Calculated volume per atom and band gap of crystals that contain zinc

Calculations with r2SCAN+D3(BJ)-ATM in the unnamed code supply the volume per atom and band gap of the 14 crystals that contain zinc gathered in the following table.

```
crystal      structure  volume per atom (Å³)  band gap (eV)
GdZnTl        P6_3/mmc                 22.89            0.0
Zn3Ag3Ge2         Pmm2                 16.31            0.0
ScZnTl        P6_3/mmc                 19.94            0.0
Cu2ZnSnS4        I-42m                 19.57            0.4
ZnCdTe2          P-4m2                 31.33            1.4
MgZn4O5           Imm2                 11.71            1.6
ZnTe       zinc blende                 28.16            1.9
ZnTe          wurtzite                 28.19            1.9
ZnS             P6_3mc                 19.36            2.8
ZnAlNO          Pca2_1                 10.94            2.8
Mg3Zn2O5        I4/mmm                  9.40            2.9
Mg4Zn3O7          C2/m                  9.40            3.0
MgZnO2            R-3m                  9.43            3.0
ZnGa2O4         spinel                 10.26            3.3
```

Where the volume per atom is larger, the band gap is usually smaller. Against this tendency, ZnTe (wurtzite) has a larger volume per atom than Zn3Ag3Ge2 (28.19 Å³ against 16.31 Å³) but a larger band gap (1.9 eV against 0.0 eV).